Point defects in crystals that contain zinc: computed maximum gap near the Fermi level and maximum atomic spin moment

This memo covers 8 point defects in crystals that contain zinc. For each one the table gives maximum gap near the Fermi level and maximum atomic spin moment, as calculated with PBEsol in VASP.

```
crystal    crystal structure                      defect  max. gap near the Fermi level (eV)  max. spin moment of an atom (μB)
MgZnCdO3                  Cm                      25% Ag                               0.383                              0.31
MgZnGeO4                Imma   N-doped, cell of 28 atoms                               1.171                              0.37
Cs3ZnBr5              I4/mcm  Al-doped, cell of 36 atoms                               2.962                              0.21
Zn2SeS                 P-4m2                      25% Mn                               0.933                              4.17
MgZnCd2S4               P3m1  Fe-doped, cell of 32 atoms                               0.862                              3.27
Mg2ZnSe2S             Cmc2_1  Sb-doped, cell of 48 atoms                               1.397                              0.25
ZnSe             zinc blende  Ga-doped, cell of 32 atoms                               0.973                              0.21
ZnAl2S4                  I-4                      10% Ge                               1.749                              0.19
```

Sorting by maximum gap near the Fermi level mostly sorts by maximum atomic spin moment in reverse: crystals with a larger maximum gap near the Fermi level generally show a smaller maximum atomic spin moment. Zn2SeS with 25% Mn and MgZnCdO3 with 25% Ag are a case where it does not hold. Zn2SeS with 25% Mn has 0.933 eV for maximum gap near the Fermi level and MgZnCdO3 with 25% Ag has 0.383 eV, yet the maximum atomic spin moment of Zn2SeS with 25% Mn is larger, at 4.17 μB against 0.31 μB.